### Crystals that contain hafnium and their calculated net spin moments per atom

The table lists the net spin moments per atom of 11 crystals that contain hafnium, calculated with r2SCAN in the unnamed plane-wave code. Geometries were taken from a prior relaxation with PBEsol. The column for mean atomic mass is derived from the formula and does not depend on the calculations.

| crystal | structure | net moment per atom (μB) | mean atomic mass (u) |
|---|---|---|---|
| Zr2HfTaFe8 | P3m1 | 1.185 | 82.39 |
| HfVS4 | P2_1/c | 0.168 | 59.61 |
| Hf2TiRuO8 | C222 | 0.167 | 52.83 |
| HfTiNbVO8 | Pmmm | 0.151 | 41.52 |
| HfTiV2O8 | C222 | 0.167 | 38.02 |
| Zr3HfMn8 | P3m1 | 0.661 | 74.31 |
| ZrHfFe4 | P-6m2 | 1.161 | 82.18 |
| KEuHfNbO6 | F-43m | 0.699 | 55.84 |
| Hf3CrMo2N6 | P3m1 | 0.196 | 71.95 |
| HfVO4 | Pmc2_1 | 0.167 | 48.90 |
| Hf2Fe8WMo | P3m1 | 1.395 | 90.29 |

With 1.395 μB, Hf2Fe8WMo shows the largest net spin moment per atom of the crystals listed, whereas HfTiNbVO8 shows the smallest net spin moment per atom, 0.151 μB. Across the table, net spin moment per atom and mean atomic mass tend to increase together: crystals with a larger net spin moment per atom mostly have a higher mean atomic mass. KEuHfNbO6 and Hf3CrMo2N6 run counter to this trend. The net spin moment per atom is 0.699 μB for KEuHfNbO6 and 0.196 μB for Hf3CrMo2N6, whereas the mean atomic mass is 55.84 u and 71.95 u, so that the mean atomic mass of KEuHfNbO6 is lower despite its larger net spin moment per atom. For HfVS4 and HfTiV2O8, the net spin moment per atom is almost the same (0.168 μB versus 0.167 μB), whereas the mean atomic mass differs distinctly (59.61 u versus 38.02 u). Separating the 3 crystals that contain iron from the others gives mean net spin moment per atom values of 1.247 μB and 0.297 μB, respectively.